**Computed values of lattice parameter c and minimum optical phonon frequency for crystals of space group I-42m that contain oxygen**

Listed below are 16 crystals of space group I-42m that contain oxygen with their lattice parameter c and minimum optical phonon frequency. The values were calculated in MACE 0.3.16 at the MACE-MPA-0+D3(BJ) level.

| crystal | c (Å) | min. optical phonon at Γ (cm⁻¹) |
|---|---|---|
| SrHfAl2O6 | 7.500 | −221.4 |
| BaAl2PbO6 | 7.700 | −111.6 |
| LuScAl2O6 | 7.243 | −261.7 |
| TiTa2SnO8 | 11.361 | −181.5 |
| NaHf2BiO6 | 8.262 | −150.6 |
| BaSrZr2O6 | 8.472 | −59.8 |
| KScTi2O6 | 7.765 | −220.7 |
| BaTiAl2O6 | 7.367 | −275.7 |
| SrAl2SnO6 | 7.438 | −247.8 |
| SrZrAl2O6 | 7.519 | −237.4 |
| SrAl2PbO6 | 7.584 | −133.8 |
| YTiAl2O6 | 7.292 | −271.5 |
| LuYAl2O6 | 7.393 | −192.9 |
| SrTiAl2O6 | 7.318 | −305.9 |
| YScAl2O6 | 7.312 | −248.3 |
| NaScHf2O6 | 8.160 | −239.8 |

- The lattice parameter c tended to follow the minimum optical phonon frequency. Crystals whose minimum optical phonon frequency was higher generally showed a larger lattice parameter c.
- LuYAl2O6 and NaScHf2O6 went against this. With a minimum optical phonon frequency of −192.9 cm⁻¹, LuYAl2O6 exceeded NaScHf2O6, at −239.8 cm⁻¹, yet the lattice parameter c of LuYAl2O6 was 7.393 Å and thus smaller than the 8.160 Å of NaScHf2O6.
- Of the crystals in the table, 3 contain barium. Their minimum optical phonon frequency averaged −149.0 cm⁻¹, whereas the others averaged −224.1 cm⁻¹.
- No crystal in the table had a minimum optical phonon frequency above that of BaSrZr2O6, which was −59.8 cm⁻¹, or below that of SrTiAl2O6, which was −305.9 cm⁻¹.
- For SrTiAl2O6 −305.9 cm⁻¹, SrZrAl2O6 −237.4 cm⁻¹, SrHfAl2O6 −221.4 cm⁻¹, where only one element moved down its group, the minimum optical phonon frequency increased step by step.

Negative entries in the phonon table denoted imaginary frequencies. Their presence indicated that the structure was not stable in the form computed.